### Crystals that contain sulfur compared by minimum direct gaps

Calculated with PBE0 in VASP, the minimum direct gaps of 12 crystals that contain sulfur are collected in the table below. Before these calculations, all structures were relaxed using LDA. No calculation is behind the mean atomic mass. It is fixed by the formula.

| crystal | structure | minimum direct gap (eV) | mean atomic mass (u) |
|---|---|---|---|
| MgZn2S3 | P3m1 | 4.45 | 42 |
| ZnCdSeS | P3m1 | 2.51 | 72 |
| Cd2SeS | P3m1 | 2.46 | 84 |
| Zn3TeS2 | P3m1 | 2.06 | 65 |
| BaCuSF | P4/nmm | 3.42 | 63 |
| Cd3TeS2 | P3m1 | 1.50 | 88 |
| Zn2SeS | P3m1 | 3.53 | 60 |
| Mg2SeS | P3m1 | 4.57 | 40 |
| ZnHgS2 | P3m1 | 1.54 | 83 |
| Al2CS | R3m | 3.37 | 25 |
| FeS2 | Pnnm | 3.46 | 40 |
| Mg3TeS2 | P3m1 | 2.93 | 44 |

As a general tendency, a larger minimum direct gap goes with a lower mean atomic mass in this table. Compare MgZn2S3 with Al2CS. The minimum direct gap of MgZn2S3 is larger (4.45 eV against 3.37 eV), yet its mean atomic mass (42 u) is higher than that of Al2CS (25 u).